## Results for crystals of four elements: band gap on the k-point mesh and net spin moment per atom

PBE+U calculations in VASP gave the band gap on the k-point mesh and net spin moment per atom listed here for 8 crystals of four elements. Zero stands for any gap under 0.1 eV. Mean atomic masses were taken from the formulas and were not a result of the calculations.

```
crystal              gap on the k-point mesh (eV)  net moment per atom (μB)  mean atomic mass (u)
CaCr3CoO8 (R-3m)                              0.0                      0.54                    29
RbK2Ni2F7 (I4/mmm)                            5.7                      0.00                    35
Rb2NaFeF6 (Fm-3m)                             4.1                      0.50                    36
Sr3MnGe5O14 (P321)                            1.4                      0.22                    39
MnCo3Ag3O8 (R-3m)                             1.4                      0.20                    46
CaLuCrO4 (Cmcm)                               2.9                      0.00                    47
Ba5Cr4CoO14 (P-3m1)                           0.0                      0.38                    49
Ba2GdReO6 (Fm-3m)                             0.0                      0.90                    71
```

In most pairs of crystals, the one with the larger band gap on the k-point mesh had the smaller net spin moment per atom. Against this tendency, Rb2NaFeF6 had a larger band gap on the k-point mesh than MnCo3Ag3O8 (4.1 eV and 1.4 eV) but a larger net spin moment per atom (0.50 μB and 0.20 μB).